**Maximum atomic spin moment and Fermi velocity for crystals that contain iron, as calculated**

For 12 crystals that contain iron, the table gives the maximum atomic spin moment and Fermi velocity. These are calculated values, obtained with LDA in SIESTA. We did not relax the structures with the same method: that step had already been done with PBEsol. The mean atomic mass is fixed by the composition, so it is given here without any calculation.

```json
[
  {"crystal": "FeCoPt2", "structure": "P4/mmm", "max. spin moment of an atom (μB)": 2.98, "mean atomic mass (u)": 126.23, "mean Fermi velocity (×10⁵ m/s)": 3.704},
  {"crystal": "FeNi", "structure": "I4_1/amd", "max. spin moment of an atom (μB)": 2.53, "mean atomic mass (u)": 57.27, "mean Fermi velocity (×10⁵ m/s)": 2.503},
  {"crystal": "FeB2", "structure": "P6/mmm", "max. spin moment of an atom (μB)": 0.54, "mean atomic mass (u)": 25.82, "mean Fermi velocity (×10⁵ m/s)": 3.274},
  {"crystal": "CrFeTeSe", "structure": "P3m1", "max. spin moment of an atom (μB)": 2.92, "mean atomic mass (u)": 78.60, "mean Fermi velocity (×10⁵ m/s)": 2.871},
  {"crystal": "MnFe2", "structure": "Fmmm", "max. spin moment of an atom (μB)": 2.07, "mean atomic mass (u)": 55.54, "mean Fermi velocity (×10⁵ m/s)": 3.054},
  {"crystal": "MnFeNiPd", "structure": "Pmm2", "max. spin moment of an atom (μB)": 3.17, "mean atomic mass (u)": 68.97, "mean Fermi velocity (×10⁵ m/s)": 2.819},
  {"crystal": "MnFe3", "structure": "R-3m", "max. spin moment of an atom (μB)": 1.99, "mean atomic mass (u)": 55.62, "mean Fermi velocity (×10⁵ m/s)": 2.695},
  {"crystal": "FeCo", "structure": "I4_1/amd", "max. spin moment of an atom (μB)": 2.32, "mean atomic mass (u)": 57.39, "mean Fermi velocity (×10⁵ m/s)": 2.166},
  {"crystal": "FeNi2Pt", "structure": "Cmmm", "max. spin moment of an atom (μB)": 2.84, "mean atomic mass (u)": 92.08, "mean Fermi velocity (×10⁵ m/s)": 2.761},
  {"crystal": "Fe3Ni", "structure": "R-3m", "max. spin moment of an atom (μB)": 2.41, "mean atomic mass (u)": 56.56, "mean Fermi velocity (×10⁵ m/s)": 2.832},
  {"crystal": "FeCoNi2", "structure": "Pmmm", "max. spin moment of an atom (μB)": 2.45, "mean atomic mass (u)": 58.04, "mean Fermi velocity (×10⁵ m/s)": 2.636},
  {"crystal": "Fe3Co", "structure": "R-3m", "max. spin moment of an atom (μB)": 2.37, "mean atomic mass (u)": 56.62, "mean Fermi velocity (×10⁵ m/s)": 3.561}
]
```

There is a tendency for the mean atomic mass and the maximum atomic spin moment to rise together: crystals with a higher mean atomic mass usually have a larger maximum atomic spin moment. FeCo and Fe3Ni go against the tendency. Although the mean atomic mass of FeCo is higher (57.39 u versus 56.56 u), its maximum atomic spin moment is smaller than that of Fe3Ni (2.32 μB versus 2.41 μB). The maximum atomic spin moment ranges from 0.54 μB for FeB2 up to 3.17 μB for MnFeNiPd.